Calculated Young's modulus and effective hole mass for 13 crystals of space group P2/m. Method PBEsol, program unnamed.

| crystal | Young's modulus (GPa) | hole mass (mₑ) |
|---|---|---|
| TaSbO5 | 178.9 | 1.509 |
| Si2GeSnO8 | 365.4 | 1.328 |
| Si3GeO8 | 454.9 | 1.236 |
| YSc2InN4 | 308.4 | 0.393 |
| Sc4Al3InN8 | 377.1 | 0.329 |
| NaScZn4N4 | 202.6 | 0.328 |
| Sc4Al2GaInN8 | 364.1 | 0.278 |
| Sc4AlGa2InN8 | 329.2 | 0.275 |
| Li2YSbSe4 | 66.5 | 0.265 |
| Li2YSbTe2Se2 | 57.5 | 0.240 |
| BaSrMg4Sb4 | 64.8 | 0.225 |
| Li2YSbTe4 | 53.2 | 0.205 |
| Pb4Te2SeS | 72.3 | 0.102 |

Si3GeO8 has the highest Young's modulus in the table, 454.9 GPa. Li2YSbTe4 has the lowest, 53.2 GPa. Crystals with a larger effective hole mass mostly have a higher Young's modulus as well. Counterexample: effective hole mass of TaSbO5 is larger than that of Sc4Al3InN8 (1.509 mₑ, 0.329 mₑ), yet the Young's modulus of TaSbO5 is lower (178.9 GPa, 377.1 GPa). The 5 crystals that contain antimony average 84.2 GPa in Young's modulus. The others average 309.2 GPa.